We ran PET-MAD-S 1.6 calculations in UPET on 10 point defects in crystals that contain titanium and collected their change in volume per atom and distance to the site's neighbours in the table below.

| crystal | crystal structure | defect | change in volume (%) | mean distance to neighbours (Å) |
|---|---|---|---|---|
| Ba2ZrTiO6 | Fm-3m | Rb-doped, cell of 40 atoms | -0.07 | 2.9443 |
| TiTaSi4 | Amm2 | 5% Ge | 0.62 | 2.6141 |
| Zr2HfTiN4 | Cmmm | 25% C | 1.54 | 2.2416 |
| HfTiSi4 | P2/c | Nb-doped, cell of 24 atoms | 0.39 | 2.7244 |
| TiH2 | fluorite | F-doped, cell of 24 atoms | 3.86 | 2.0494 |
| TiFe2Sn | Heusler | 12.5% Al | -1.12 | 2.5400 |
| Mg3Zr2Ti2Cd | I4mm | 25% Ta | -1.89 | 3.0608 |
| ZrTiO4 | I-4m2 | 20% Pd | 0.60 | 2.0228 |
| HfTi2N3 | P-3m1 | F-doped, cell of 24 atoms | 1.47 | 2.3268 |
| Ti5Al2C3 | R-3m | 6.67% Nb | 0.53 | 2.2278 |

The distance to the site's neighbours and the change in volume per atom mostly move in opposite directions here, with a few crystals out of step. For Zr2HfTiN4 with 25% C and ZrTiO4 with 20% Pd the rule breaks down. The distance to the site's neighbours is 2.2416 Å for Zr2HfTiN4 with 25% C and 2.0228 Å for ZrTiO4 with 20% Pd, while the change in volume per atom is 1.54 % for Zr2HfTiN4 with 25% C and 0.60 % for ZrTiO4 with 20% Pd, so the change in volume per atom of Zr2HfTiN4 with 25% C is larger. TiTaSi4 with 5% Ge and Ti5Al2C3 with 6.67% Nb are another exception: TiTaSi4 with 5% Ge has the larger distance to the site's neighbours (2.6141 Å against 2.2278 Å), yet its change in volume per atom is larger (0.62 % against 0.53 %). F-doped TiH2 and ZrTiO4 with 20% Pd have nearly the same distance to the site's neighbours, 2.0494 Å and 2.0228 Å, but clearly different values of the change in volume per atom, 3.86 % and 0.60 %.